Listed below are 6 point defects in crystals that contain selenium with their defect formation energy and gap between filled and empty levels, as obtained from PBEsol calculations in GPAW 26.7.0.

| crystal | crystal structure | defect | defect formation energy (eV) | gap between filled and empty levels (eV) |
|---|---|---|---|---|
| K2Se | I4/mmm | Se-on-K antisite, +1.5% biaxial strain in the (001) plane, cell of 24 atoms | 5.7 | 0.240 |
| ZnSe | I-4m2 | H interstitial, +1.2% biaxial strain in the (001) plane, cell of 33 atoms | 2.1 | 0.000 |
| Mg3Cd3Se2S4 | Cm | Cd-on-Mg antisite (next to 5 S and 1 Se), cell of 36 atoms | 1.8 | 0.435 |
| AlInCu2Se4 | I-4 | Al-on-Cu antisite (site 2 of 2), cell of 32 atoms | 1.3 | 0.000 |
| Sb4Te5Se | – | Sb-on-Te antisite (site 1 of 3), sheet, cell of 20 atoms | 0.9 | 0.000 |
| RbAuSe | Cmcm | Rb-on-Au antisite, +1.5% biaxial strain in the (001) plane, cell of 24 atoms | -0.3 | 1.605 |

Sorting the entries by gap between filled and empty levels does not bring the defect formation energy into any clear order.

Neutral defects only. The reference for exchanged atoms is the pure elements.